# Numerical results for magnesium-doped crystals: distance to the site's neighbours and change in volume per atom

The following table holds the distance to the site's neighbours and change in volume per atom of 10 magnesium-doped crystals. The values come from calculations in the unnamed code with PBE.

```
crystal      crystal structure                                                             defect  mean distance to neighbours (Å)  change in volume (%)
InSb               zinc blende                                         Mg-doped, cell of 32 atoms                           2.8323                -0.477
La3ScGe3                 P-6m2                                         Mg-doped, cell of 28 atoms                           2.6754                -0.553
AlGa3In2As6               P3m1                                         Mg-doped, cell of 48 atoms                           2.5856                 0.326
AlInP2                   P-4m2                                         Mg-doped, cell of 32 atoms                           2.5322                 1.102
Al2GaInAsP3                 Cm                                         Mg-doped, cell of 48 atoms                           2.5180                 0.597
Ga2In3P5                   R3m                                         Mg-doped, cell of 30 atoms                           2.5073                -0.670
CdS                   wurtzite                                         Mg-doped, cell of 36 atoms                           2.4825                -0.661
AlBP2                     P3m1                                         Mg-doped, cell of 36 atoms                           2.3944                -0.014
LiC                       Immm  Mg-doped, −1% biaxial strain in the (001) plane, cell of 64 atoms                           2.3442                 0.551
NaCuO2                    C2/m                                         Mg-doped, cell of 48 atoms                           2.1940                -2.123
```

No consistent trend connects the change in volume per atom with the distance to the site's neighbours here. Of all entries, Mg-doped InSb has the largest distance to the site's neighbours (2.8323 Å) and Mg-doped NaCuO2 the smallest distance to the site's neighbours (2.1940 Å).